This table contains calculated values of ionisation energy, electron affinity, mean nearest-neighbour distance and surface energy for 11 films with (010) faces. All calculations were done in VASP 6.6.1 using PBEsol.

<table>
<tr><th>crystal</th><th>crystal structure</th><th>film</th><th>ionisation energy (eV)</th><th>electron affinity (eV)</th><th>mean nearest-neighbour distance (Å)</th><th>surface energy (J/m²)</th></tr>
<tr><td>Si2As2O(010)</td><td>Cmc2_1</td><td>6.3 Å</td><td>5.119</td><td>4.100</td><td>1.951</td><td>0.2</td></tr>
<tr><td>Cd2SeS(010)</td><td>Pmc2_1</td><td>7.3 Å</td><td>5.668</td><td>4.349</td><td>2.538</td><td>0.3</td></tr>
<tr><td>ZnAsS(010)</td><td>Pnma</td><td>3.7 Å</td><td>5.034</td><td>3.941</td><td>2.286</td><td>0.3</td></tr>
<tr><td>NaNO2(010)</td><td>Imm2</td><td>13.5 Å</td><td>6.255</td><td>4.363</td><td>1.549</td><td>0.3</td></tr>
<tr><td>BiSbTe2S(010)</td><td>Cm</td><td>6.3 Å</td><td>4.637</td><td>4.515</td><td>2.728</td><td>0.4</td></tr>
<tr><td>AlGaInSb3(010)</td><td>Imm2</td><td>4.4 Å</td><td>4.891</td><td>4.063</td><td>2.650</td><td>0.5</td></tr>
<tr><td>AlGa2As2P(010)</td><td>Imm2</td><td>4.0 Å</td><td>5.378</td><td>3.778</td><td>2.350</td><td>0.6</td></tr>
<tr><td>TaNbO5(010)</td><td>P2_1/m</td><td>9.6 Å</td><td>6.191</td><td>4.150</td><td>1.884</td><td>0.8</td></tr>
<tr><td>Al5SbAs3P(010)</td><td>Cm</td><td>6.1 Å</td><td>5.257</td><td>5.156</td><td>2.433</td><td>0.8</td></tr>
<tr><td>Al6SbAsP4(010)</td><td>Cm</td><td>11.9 Å</td><td>5.091</td><td>4.539</td><td>2.381</td><td>1.0</td></tr>
<tr><td>HfTiO4(010)</td><td>P2_12_12</td><td>7.6 Å</td><td>6.522</td><td>3.911</td><td>1.907</td><td>1.4</td></tr>
</table>

There is a tendency for the mean nearest-neighbour distance to be smaller in crystals whose ionisation energy is higher. This does not hold for Cd2SeS(010) and ZnAsS(010): Cd2SeS(010) has the higher ionisation energy of the two, 5.668 eV compared with 5.034 eV, while its mean nearest-neighbour distance of 2.538 Å is larger than the 2.286 Å of ZnAsS(010). With 2.728 Å, BiSbTe2S(010) has the largest mean nearest-neighbour distance in the table, while NaNO2(010) has the smallest, 1.549 Å.